The table lists the maximum atomic spin moment and maximum gap near the Fermi level of 15 point defects in crystals that contain beryllium, calculated with r2SCAN in VASP.

```
crystal,crystal structure,defect,max. spin moment of an atom (μB),max. gap near the Fermi level (eV)
CsBe2BO3F2,R32,"Cl-doped, cell of 36 atoms",0.32,5.947
RbBe2BO3F2,R32,"Be vacancy, cell of 35 atoms",0.35,5.890
BeF2,P3_121,5.56% O,0.75,5.571
BeO,wurtzite,"middle pair of P dopants, cell of 32 atoms",0.35,3.969
KBe2BO3F2,R32,"N-doped, cell of 36 atoms",0.58,3.926
BeSiN2,Pna2_1,"N vacancy (site 2 of 2), cell of 31 atoms",0.18,2.867
Mg2BeSeS2,P3m1,"Be vacancy, cell of 23 atoms",0.39,2.811
Na2Be2O3,P2_1/c,"Hg-doped, cell of 28 atoms",0.36,2.591
MgBe4Se4S,Imm2,"P-doped, cell of 50 atoms",0.31,2.293
BeTeO4,I-4,"Te vacancy, cell of 29 atoms",0.41,1.754
ZnBeSe2,R3m,"H interstitial, cell of 29 atoms",0.26,1.711
Zn2BeCd3S6,P3m1,"Bi-doped, cell of 36 atoms",0.27,1.592
BeTe,zinc blende,"Sn-doped, cell of 54 atoms",0.50,1.272
Be2GaCuSe4,I-42m,"Co-doped, cell of 32 atoms",1.85,0.740
BeSiAs2,I-42d,"As vacancy, cell of 31 atoms",0.14,0.294
```

Across this table, maximum gap near the Fermi level and maximum atomic spin moment vary without a clear connection.